# Computed band gaps in a set of crystals of three elements

This table holds calculated band gaps for 14 crystals of three elements. The method was mBJ, and the program VASP. The crystal structures had been relaxed beforehand with a different method, PBE. Mean atomic masses follow from the formulas alone and are not part of the computed results.

```json
[
  {"crystal": "ZrTiO4 (P2/c)", "mean atomic mass (u)": 34, "band gap (eV)": 3.71},
  {"crystal": "Zn2TeSe (R3m)", "mean atomic mass (u)": 84, "band gap (eV)": 1.81},
  {"crystal": "AgPS3 (C2/m)", "mean atomic mass (u)": 47, "band gap (eV)": 1.96},
  {"crystal": "SnSiO4 (I-4)", "mean atomic mass (u)": 35, "band gap (eV)": 5.35},
  {"crystal": "HfTiO4 (Pmn2_1)", "mean atomic mass (u)": 48, "band gap (eV)": 3.07},
  {"crystal": "ZnSiO3 (Imm2)", "mean atomic mass (u)": 28, "band gap (eV)": 4.14},
  {"crystal": "GaInTe2 (I222)", "mean atomic mass (u)": 110, "band gap (eV)": 0.19},
  {"crystal": "Pb2SeS (R-3m)", "mean atomic mass (u)": 131, "band gap (eV)": 1.11},
  {"crystal": "Ge2SiN4 (Cc)", "mean atomic mass (u)": 33, "band gap (eV)": 3.50},
  {"crystal": "MgZn7O8 (R3m)", "mean atomic mass (u)": 38, "band gap (eV)": 2.60},
  {"crystal": "Y3Si6N11 (P4bm)", "mean atomic mass (u)": 29, "band gap (eV)": 4.12},
  {"crystal": "VAg3O4 (C2/c)", "mean atomic mass (u)": 55, "band gap (eV)": 1.97},
  {"crystal": "MgTiO3 (P4mm)", "mean atomic mass (u)": 24, "band gap (eV)": 4.24},
  {"crystal": "MgZn2O3 (Cm)", "mean atomic mass (u)": 34, "band gap (eV)": 3.20}
]
```

The largest band gap in the table is that of SnSiO4, at 5.35 eV, and the smallest is that of GaInTe2, at 0.19 eV. As a tendency, the crystals whose mean atomic mass is higher show a smaller band gap. SnSiO4 and Ge2SiN4 do not follow the tendency. The mean atomic mass is 35 u for SnSiO4 and 33 u for Ge2SiN4, so higher for SnSiO4, while the band gap of SnSiO4 (5.35 eV) is larger than that of Ge2SiN4 (3.50 eV). A mean band gap of 4.28 eV is found for the 4 crystals that contain silicon, and one of 2.39 eV for the others.